## Computed formation energy, lattice parameter a and density of selected crystals of space group Pmm2 that contain arsenic

Listed are 8 crystals of space group Pmm2 that contain arsenic with their formation energy, lattice parameter a and density, as calculated by PBE+D3 in CP2K.

```
crystal       formation energy (eV/atom)   a (Å)  density (g/cm³)
AlInSbAs                           -0.23  4.3315              4.8
Al3InSb2As2                        -0.26  4.2732              4.4
Al2In4As3N3                        -0.16  3.6285              5.5
In4B4Bi5As3                         0.46  3.6124              7.1
Al2In4Sb3As3                       -0.20  4.3923              5.0
AlGaSbAs                           -0.27  4.2168              4.6
In4B4Sb5As3                         0.33  3.9611              5.8
Al3BSb2As2                         -0.03  4.0271              4.2
```

Crystals with a larger lattice parameter a tend to have a lower formation energy, though not without exceptions. One departure from this is found for Al2In4Sb3As3 compared with AlGaSbAs. The lattice parameter a is larger for Al2In4Sb3As3 (4.3923 Å against 4.2168 Å), but the formation energy is higher (-0.20 eV/atom against -0.27 eV/atom). The largest lattice parameter a in the table is found for Al2In4Sb3As3 (4.3923 Å), the smallest for In4B4Bi5As3 (3.6124 Å). Al2In4As3N3 and In4B4Bi5As3 have nearly the same lattice parameter a (3.6285 Å and 3.6124 Å) but clearly different values of the formation energy (-0.16 eV/atom and 0.46 eV/atom). A mean lattice parameter a of 3.8669 Å is obtained for the 3 crystals that contain boron, compared with 4.1685 Å for the rest.